Elastic constant C12 and elastic constant C44 in crystals of the CsCl type that contain gold

This entry lists 10 crystals of the CsCl type that contain gold together with their elastic constant C12 and elastic constant C44, which I obtained from PBEsol calculations in VASP. Unlike the other columns, the mean atomic mass needs no calculation, since the formula fixes it.

```
crystal  C12 (GPa)  C44 (GPa)  mean atomic mass (u)
ZnAu         139.4       57.9                 131.2
CuAu         172.1       86.0                 130.3
LaAu          66.1       20.6                 167.9
BeAu         141.8       67.0                 103.0
AuPd         181.6      100.8                 151.7
CsAu          11.4       10.8                 164.9
MnAu         131.5       83.6                 126.0
CdAu         116.8       51.6                 154.7
TiAu         149.8       65.6                 122.4
MgAu          84.1       58.6                 110.6
```

Crystals with a higher elastic constant C44 mostly have a higher elastic constant C12 as well, though not without exceptions. Compare MnAu with TiAu: the first has the higher elastic constant C44 (83.6 GPa against 65.6 GPa) and still the lower elastic constant C12 (131.5 GPa against 149.8 GPa). The highest elastic constant C12 here belongs to AuPd, at 181.6 GPa. At the other end is CsAu, with 11.4 GPa.